Maximum gap near the Fermi level and change in volume per atom of point defects in crystals that contain carbon from calculation

The maximum gap near the Fermi level and change in volume per atom shown in the table for 7 point defects in crystals that contain carbon are not measured but computed, using PBEsol as implemented in ABINIT.

| crystal | crystal structure | defect | max. gap near the Fermi level (eV) | change in volume (%) |
|---|---|---|---|---|
| C | diamond | F-doped, cell of 32 atoms | 1.316 | 3.749 |
| SiSn3C4 | P-43m | P-doped, cell of 32 atoms | 1.175 | 3.348 |
| TiSi5C6 | P3m1 | 20% P | 0.469 | −0.539 |
| SiC7 | P-42m | As-doped, −1% biaxial strain in the (001) plane, cell of 32 atoms | 2.367 | 0.685 |
| SiC | P6_3mc | 25% N | 1.548 | −1.833 |
| B4C | R-3m | 8.33% Si | 1.360 | 7.630 |
| TiSiC2 | P3m1 | Al-doped, cell of 36 atoms | 1.149 | 0.055 |

No clear trend emerges when the change in volume per atom is set against the maximum gap near the Fermi level for the crystals listed here. The change in volume per atom ranges from −1.833 % for SiC with 25% N up to 7.630 % for B4C with 8.33% Si, so these two crystals mark the smallest and the largest change in volume per atom in the table.